For this exercise we take 12 crystals of space group Pm and tabulate their bulk modulus, density and shear modulus. Every value was calculated with PET-MAD-S 1.6, using UPET 0.3.1.

| crystal | bulk modulus (GPa) | density (g/cm³) | shear modulus (GPa) |
|---|---|---|---|
| Al12Sb2As9P | 65 | 3.709 | 38 |
| Ti3MoSi4 | 156 | 5.051 | 100 |
| In2CuAg5 | 83 | 9.838 | 27 |
| Ti4Pd3PtSi8 | 132 | 6.596 | 52 |
| AlGa5As3P3 | 71 | 4.455 | 44 |
| AlGa2InSb3As | 49 | 5.178 | 27 |
| AlIn5As5P | 59 | 5.169 | 28 |
| GaIn3N4 | 149 | 6.766 | 64 |
| ZrHf6TiC2N6 | 221 | 11.694 | 149 |
| AlCuAg4 | 94 | 9.056 | 24 |
| Al4PN3 | 159 | 3.005 | 89 |
| ScTaAlAs | 120 | 7.797 | 63 |

The bulk modulus is highest for ZrHf6TiC2N6 (221 GPa) and lowest for AlGa2InSb3As (49 GPa). The bulk modulus and the shear modulus broadly rise together: the crystals with a higher bulk modulus are, for the most part, those with a higher shear modulus. Compare AlCuAg4 with Al12Sb2As9P. The bulk modulus of AlCuAg4 is higher (94 GPa against 65 GPa), while its shear modulus is lower (24 GPa against 38 GPa). Averaged over the 3 crystals that contain nitrogen, the bulk modulus comes to 176 GPa, compared with 92 GPa for the rest.